# Films that contain gallium: surface energy and work function

Here we collect 11 films that contain gallium together with their surface energy and work function. Every value was calculated with LDA, using GPAW.

```
crystal           crystal structure    film  surface energy (J/m²)  work function (eV)
GaInTe2(11-20)                 R-3m   6.3 Å                   0.51                 4.6
GaInSb2(11-20)                  R3m   6.6 Å                   0.58                 4.8
Ga2GeTe(11-20)                  R3m   6.2 Å                   0.64                 4.9
Al3GaIn2As6(100)               C2/m   6.8 Å                   0.66                 4.3
LiMg2Ga(110)                Heusler   4.6 Å                   0.71                 3.9
NaZn2Ga2(100)                I4/mmm   7.9 Å                   0.82                 3.9
MnGaSn(100)                  P4/nmm  10.1 Å                   1.31                 4.7
LaGa3Pd(100)                  I-4m2   6.3 Å                   1.32                 3.9
MnCrGa2(110)                Heusler   8.2 Å                   1.81                 5.0
Ga3Ru(100)                 P4_2/mnm   6.4 Å                   2.20                 4.4
Nb2GaC(10-10)              P6_3/mmc  10.7 Å                   3.17                 4.3
```

In this table, the surface energy and the work function show no clear relation to each other.